In the following table, 7 point defects in crystals that contain fluorine are compared by their maximum gap near the Fermi level and maximum atomic spin moment, each value calculated with PBE+D3(BJ) in CP2K. Prior to the calculations reported here, each structure was relaxed with PBE.

| crystal | crystal structure | defect | max. gap near the Fermi level (eV) | max. spin moment of an atom (μB) |
|---|---|---|---|---|
| MgF2 | P4_2/mnm | S-doped, +1.5% biaxial strain in the (001) plane, cell of 24 atoms | 3.312 | 0.969 |
| KAlF4 | I-4m2 | Pb-doped, cell of 48 atoms | 5.327 | 0.916 |
| BaClF | P4/nmm | H interstitial, cell of 25 atoms | 1.971 | 0.847 |
| CaMgF4 | Cmmm | Ag-doped, cell of 24 atoms | 3.660 | 0.650 |
| KAgGeF6 | F-43m | Sb-doped, cell of 36 atoms | 1.547 | 0.423 |
| CdSnF6 | R-3 | Bi-doped, +3% biaxial strain in the (0001) plane, cell of 32 atoms | 2.466 | 0.315 |
| CsCdF3 | cubic perovskite | Cd vacancy, cell of 34 atoms | 3.745 | 0.126 |

Among these crystals, the largest maximum gap near the Fermi level belongs to Pb-doped KAlF4 (5.327 eV) and the smallest maximum gap near the Fermi level to Sb-doped KAgGeF6 (1.547 eV). Judging from these values, maximum atomic spin moment and maximum gap near the Fermi level are not related in any evident manner.